### Films that contain aluminium compared by band gap and electron affinity

For 11 films that contain aluminium, band gap and electron affinity were calculated with PBEsol+D3, using SIESTA. The results are collected below. The crystal structures had been relaxed with PBEsol before these calculations.

| crystal | crystal structure | film | band gap (eV) | electron affinity (eV) |
|---|---|---|---|---|
| LiAlO2(001) | P4_12_12 | 11.0 Å | 3.9 | 2.53 |
| Al2O3(11-20) | R-3c | 4.8 Å | 2.9 | 3.86 |
| LiAlS2(11-20) | P3m1 | 9.4 Å | 2.2 | 3.65 |
| AlInO3(11-20) | R3c | 10.3 Å | 1.9 | 4.80 |
| GaAlN2(11-20) | P3m1 | 4.7 Å | 1.6 | 3.83 |
| AlB2N3(100) | I-4m2 | 8.1 Å | 1.5 | 3.94 |
| AlIn3P4(11-20) | P3m1 | 6.1 Å | 1.2 | 4.24 |
| AlGaAg2As2I2(100) | C2 | 12.3 Å | 0.9 | 3.98 |
| AlGaInSb3(100) | Imm2 | 11.1 Å | 0.5 | 4.00 |
| Al4GaP5(11-20) | R3m | 5.8 Å | 0.3 | 5.10 |
| AlGa2As2P(11-20) | P3m1 | 5.9 Å | 0.3 | 4.94 |

Most crystals with a larger electron affinity have a smaller band gap, with some exceptions. Compare AlInO3(11-20) and AlGaAg2As2I2(100). With 4.80 eV, the electron affinity of AlInO3(11-20) is larger than the 3.98 eV of AlGaAg2As2I2(100), yet its band gap, 1.9 eV, is larger than 0.9 eV. The mean band gap is 2.9 eV among the 3 crystals that contain oxygen and 1.1 eV among the others.